# Calculated maximum atomic spin moment, density of states near the Fermi level and work function for films that contain nickel

Below you will find 6 films that contain nickel. Their maximum atomic spin moment, density of states near the Fermi level and work function were calculated with vdW-DF-C09, and SIESTA was the program used. These calculations start from structures that had already been relaxed with PBE.

<table>
<tr><th>crystal</th><th>crystal structure</th><th>film</th><th>max. spin moment of an atom (μB)</th><th>DOS within 0.2 eV of the Fermi level (states/eV per atom)</th><th>work function (eV)</th></tr>
<tr><td>Fe2Co2Ni(001)</td><td>C2/m</td><td>5.5 Å</td><td>2.99</td><td>1.43</td><td>3.954</td></tr>
<tr><td>FeNi3(111)</td><td>Cu3Au type</td><td>4.1 Å</td><td>2.86</td><td>1.23</td><td>5.001</td></tr>
<tr><td>Co5Ni2(0001)</td><td>–</td><td>14 Å, Ni at the surface</td><td>1.63</td><td>1.11</td><td>4.805</td></tr>
<tr><td>FeNi(11-20)</td><td>WC type</td><td>8.8 Å</td><td>3.11</td><td>1.03</td><td>4.081</td></tr>
<tr><td>MnFeNi4Si2(110)</td><td>–</td><td>8 Å, Fe at the surface</td><td>3.12</td><td>0.85</td><td>4.691</td></tr>
<tr><td>MnNi2Si(110)</td><td>–</td><td>8 Å, Mn at the surface</td><td>3.84</td><td>0.60</td><td>4.574</td></tr>
</table>

Next, compare maximum atomic spin moment and density of states near the Fermi level. In this table, a larger maximum atomic spin moment usually goes along with a lower density of states near the Fermi level. Exceptions do occur, such as Fe2Co2Ni(001) compared with Co5Ni2(0001). With 2.99 μB against 1.63 μB, Fe2Co2Ni(001) has the larger maximum atomic spin moment, but its density of states near the Fermi level (1.43 states/eV per atom) is higher than that of Co5Ni2(0001) (1.11 states/eV per atom). A quick scan shows that the maximum atomic spin moment ranges from 1.63 μB for Co5Ni2(0001) up to 3.84 μB for MnNi2Si(110).